## Worked example: density of states near the Fermi level and maximum shift of a host atom of point defects in crystals that contain selenium

Consider the following 13 point defects in crystals that contain selenium. Their density of states near the Fermi level and maximum shift of a host atom were calculated using VASP 6.6.1 at the r2SCAN+D3(BJ) level, and the results are given in the table.

```
crystal	crystal structure	defect	DOS within 0.4 eV of the Fermi level (states/eV per atom)	max. shift of a host atom (Å)
ZrHfTeSe3	P3m1	Hf-on-Zr antisite, cell of 24 atoms	0.157	0.025
Hf3Te3Se2S	P3m1	Se-on-S antisite, cell of 36 atoms	0.167	0.044
PtSeS	P3m1	Se interstitial, cell of 37 atoms	0.169	1.383
Pt2Se3S	P3m1	H interstitial, cell of 25 atoms	0.180	0.466
TiSe2	CdI2 type	F interstitial, cell of 28 atoms	0.201	0.588
NbWSe4	P-6m2	Se vacancy (next to 3 Nb), cell of 23 atoms	0.221	0.350
TaSnSe4	P-3m1	Sn interstitial, cell of 25 atoms	0.272	0.546
Pt3TeSe5	P3m1	Pt vacancy (site 2 of 3), cell of 35 atoms	0.311	0.324
NbMo3Se4S4	Pm	Nb-on-Mo antisite (next to 3 S and 3 Se), cell of 24 atoms	0.327	0.077
NbW3SeS7	P3m1	W vacancy (site 1 of 3), cell of 35 atoms	0.347	0.127
Hf2TiSe6	C2/m	Se vacancy (next to 1 Hf and 2 Ti), cell of 26 atoms	0.365	0.394
Nb2WMoSe8	Pmm2	Nb vacancy (site 1 of 2), cell of 23 atoms	0.397	0.540
NbMoSe2S2	P3m1	Se vacancy (site 2 of 4), cell of 35 atoms	0.448	0.075
```

Looking down the maximum shift of a host atom column, the values run from 0.025 Å for the Hf-on-Zr antisite in ZrHfTeSe3 up to 1.383 Å for the Se interstitial in PtSeS. The maximum shift of a host atom does not follow the density of states near the Fermi level in any obvious way here. A near match in density of states near the Fermi level between the Se-on-S antisite in Hf3Te3Se2S and the Se interstitial in PtSeS (0.167 states/eV per atom against 0.169 states/eV per atom) does not carry over to the maximum shift of a host atom, which is 0.044 Å for the Se-on-S antisite in Hf3Te3Se2S and 1.383 Å for the Se interstitial in PtSeS.